All Young's modulus and transverse speed of sound values for the 9 crystals of two elements below were calculated in the unnamed plane-wave code at the HSE06 level.

| crystal | Young's modulus (GPa) | transverse speed of sound (km/s) |
|---|---|---|
| PtPb (NiAs type) | 96 | 1.530 |
| CdTe (R3m) | 39 | 1.607 |
| NbAu3 (P4/mmm) | 126 | 1.678 |
| Zn2Ge (antifluorite) | 70 | 2.062 |
| CoPt3 (Cu3Au type) | 218 | 2.114 |
| Ta3Ir (Pm-3n) | 368 | 2.837 |
| CoGe2 (I4/mcm) | 185 | 2.894 |
| WGe2 (I4/mmm) | 397 | 3.733 |
| NbO2 (I4_1/amd) | 277 | 4.260 |

Among the entries, NbO2 has the highest transverse speed of sound at 4.260 km/s, while PtPb has the lowest, at 1.530 km/s. There is a general tendency for the Young's modulus to be higher in crystals whose transverse speed of sound is higher. This is not without exceptions. CdTe, whose transverse speed of sound of 1.607 km/s is higher than that of PtPb (1.530 km/s), has a Young's modulus of 39 GPa, which is lower than the 96 GPa of PtPb.